Computed distance to the site's neighbours and maximum gap near the Fermi level for point defects in crystals that contain oxygen

For 6 point defects in crystals that contain oxygen, the distance to the site's neighbours and maximum gap near the Fermi level were calculated with LDA+U in SIESTA and are given in the table.

| crystal | crystal structure | defect | mean distance to neighbours (Å) | max. gap near the Fermi level (eV) |
|---|---|---|---|---|
| Zr2HfTiO8 | Pm | N-doped, cell of 24 atoms | 2.01 | 2.87 |
| SrTi2PbO6 | Pmm2 | 8.33% N | 2.00 | 1.35 |
| GaCuO2 | P6_3/mmc | 6.25% F | 2.07 | 0.88 |
| Zn3CdO4 | Pm | Al-doped, cell of 32 atoms | 1.79 | 0.72 |
| MgZn4O5 | Imm2 | 25% Fe | 1.99 | 0.51 |
| ZnO | P6_3mc | 6.25% Cu | 1.96 | 0.36 |

Among these crystals, the distance to the site's neighbours is largest for GaCuO2 with 6.25% F (2.07 Å) and smallest for Al-doped Zn3CdO4 (1.79 Å). Most crystals with a larger maximum gap near the Fermi level also show a larger distance to the site's neighbours. N-doped Zr2HfTiO8 and GaCuO2 with 6.25% F are one exception to this tendency: N-doped Zr2HfTiO8 has the larger maximum gap near the Fermi level (2.87 eV against 0.88 eV), yet its distance to the site's neighbours is smaller (2.01 Å against 2.07 Å). Crystals that contain zinc, 3 in number, have a mean distance to the site's neighbours of 1.91 Å, while the rest average 2.03 Å.